## Calculated volume per atom, elastic constant C44, elastic constant C33 and longitudinal speed of sound for crystals that contain bismuth

Calculations with SevenNet-l3i5 in SevenNet gave the volume per atom, elastic constant C44, elastic constant C33 and longitudinal speed of sound of the 15 crystals that contain bismuth listed here.

| crystal | structure | volume per atom (Å³) | C44 (GPa) | C33 (GPa) | longitudinal speed of sound (km/s) |
|---|---|---|---|---|---|
| Sr6GaBiO2 | P4/mmm | 28.0 | 17 | 55 | 3.2 |
| RbBiF4 | R-3m | 18.9 | 19 | 62 | 3.5 |
| In4BiAsP2 | R3m | 30.4 | 17 | 89 | 3.5 |
| LiBiO2 | R-3m | 13.8 | 20 | 101 | 3.6 |
| RbBiO2 | R-3m | 19.3 | 23 | 98 | 3.9 |
| CdBiO3 | R3 | 15.1 | 26 | 105 | 4.1 |
| CuBi2O6 | P4_2/mnm | 13.5 | 17 | 249 | 4.5 |
| RuBiO3 | R3c | 12.8 | 55 | 125 | 4.5 |
| ScFeBi2O6 | R3 | 13.4 | 44 | 131 | 4.7 |
| YIn2BiO6 | P-3m1 | 15.2 | 58 | 166 | 5.4 |
| Ga2InBiO6 | R3 | 12.3 | 51 | 203 | 5.4 |
| Na2Ca6BiSbO12 | R-3 | 13.9 | 49 | 189 | 5.6 |
| TiAlBi2O6 | P4/mmm | 11.6 | 61 | 272 | 5.6 |
| Sr2FeBiO6 | P4/mmm | 14.1 | 59 | 211 | 5.9 |
| Sr2AlBiO6 | P4/mmm | 13.5 | 76 | 239 | 6.2 |

The table showed a tendency for crystals of larger volume per atom to have a lower elastic constant C33. An exception was Sr2FeBiO6: its volume per atom of 14.1 Å³ was larger than the 12.8 Å³ of RuBiO3, yet its elastic constant C33, 211 GPa, was higher than that of RuBiO3, 125 GPa. With a volume per atom of 13.5 Å³, CuBi2O6 was close to ScFeBi2O6 (13.4 Å³), but its elastic constant C33 of 249 GPa differed clearly from the 131 GPa of ScFeBi2O6.